**Density and elastic constant C44 for a set of crystals that contain carbon**

The table below lists the density and elastic constant C44 of 6 crystals that contain carbon, as calculated with PBEsol in VASP.

```
crystal  structure  density (g/cm³)  C44 (GPa)
Ta6CN2       P-31m             15.6     167.98
Nb2AsC    P6_3/mmc              8.1     183.64
TiMoC2      P4/mmm              7.0     186.41
TaMoC2       P-3m1             11.5     233.96
HfNb2C3      P-3m1              9.7     242.55
WMoC2        P-3m1             12.2     329.09
```

At one end of the range lies Ta6CN2, whose density of 15.6 g/cm³ is the highest in the table. At the other end lies TiMoC2, with 7.0 g/cm³. No clear relation between the elastic constant C44 and the density can be seen in this table.